## Crystals that contain phosphorus and their calculated mean nearest-neighbour distance and density

We take 16 crystals that contain phosphorus and compare their mean nearest-neighbour distance and density, calculated with SevenNet-0 using SevenNet. The mean atomic mass is not a calculated result. It follows directly from the formula.

```json
[
  {"crystal": "Bi4PClO4", "structure": "C2/m", "mean atomic mass (u)": 96.63, "mean nearest-neighbour distance (Å)": 2.46, "density (g/cm³)": 8.61},
  {"crystal": "Fe4AsP", "structure": "P4mm", "mean atomic mass (u)": 54.88, "mean nearest-neighbour distance (Å)": 2.31, "density (g/cm³)": 7.58},
  {"crystal": "BaRu2P2", "structure": "I4/mmm", "mean atomic mass (u)": 80.28, "mean nearest-neighbour distance (Å)": 2.56, "density (g/cm³)": 6.55},
  {"crystal": "Zn2CdSb2P4", "structure": "P-42m", "mean atomic mass (u)": 67.84, "mean nearest-neighbour distance (Å)": 2.57, "density (g/cm³)": 4.63},
  {"crystal": "AlIn2As2P", "structure": "I-4m2", "mean atomic mass (u)": 72.91, "mean nearest-neighbour distance (Å)": 2.54, "density (g/cm³)": 4.61},
  {"crystal": "AlGaIn2As2P2", "structure": "Pmm2", "mean atomic mass (u)": 67.27, "mean nearest-neighbour distance (Å)": 2.48, "density (g/cm³)": 4.50},
  {"crystal": "CuGeP2", "structure": "P-4m2", "mean atomic mass (u)": 49.53, "mean nearest-neighbour distance (Å)": 2.30, "density (g/cm³)": 4.29},
  {"crystal": "CdP2", "structure": "I4_122", "mean atomic mass (u)": 58.12, "mean nearest-neighbour distance (Å)": 2.36, "density (g/cm³)": 4.15},
  {"crystal": "YScP2O8", "structure": "I-4m2", "mean atomic mass (u)": 26.98, "mean nearest-neighbour distance (Å)": 1.67, "density (g/cm³)": 3.86},
  {"crystal": "Be2SiGeAs2P2", "structure": "P1", "mean atomic mass (u)": 41.32, "mean nearest-neighbour distance (Å)": 2.23, "density (g/cm³)": 3.73},
  {"crystal": "AlGa3P4", "structure": "Pmm2", "mean atomic mass (u)": 45.01, "mean nearest-neighbour distance (Å)": 2.38, "density (g/cm³)": 3.58},
  {"crystal": "Al2Ga3P5", "structure": "Cm", "mean atomic mass (u)": 41.80, "mean nearest-neighbour distance (Å)": 2.38, "density (g/cm³)": 3.33},
  {"crystal": "Al4SbAsP2", "structure": "Pmm2", "mean atomic mass (u)": 45.82, "mean nearest-neighbour distance (Å)": 2.43, "density (g/cm³)": 3.27},
  {"crystal": "AgPS3", "structure": "C2/m", "mean atomic mass (u)": 47.00, "mean nearest-neighbour distance (Å)": 2.16, "density (g/cm³)": 3.17},
  {"crystal": "BaSr3Mg2P3Cl3", "structure": "Cm", "mean atomic mass (u)": 54.01, "mean nearest-neighbour distance (Å)": 2.70, "density (g/cm³)": 2.95},
  {"crystal": "Na3P", "structure": "P6_3/mmc", "mean atomic mass (u)": 24.99, "mean nearest-neighbour distance (Å)": 2.91, "density (g/cm³)": 1.73}
]
```

Sort by density and the mean atomic mass mostly climbs along, though a few crystals step out of line. Compare YScP2O8 and BaSr3Mg2P3Cl3. The density of YScP2O8 is higher (3.86 g/cm³ against 2.95 g/cm³), but its mean atomic mass is lower (26.98 u against 54.01 u). BaSr3Mg2P3Cl3 is less dense than YScP2O8 despite its heavier atoms because they take up more room, 30.4 Å³ per atom against 11.6 Å³. Density is mean atomic mass divided by volume per atom, so the larger volume explains it. The highest density belongs to Bi4PClO4, at 8.61 g/cm³, and the lowest density to Na3P, at 1.73 g/cm³.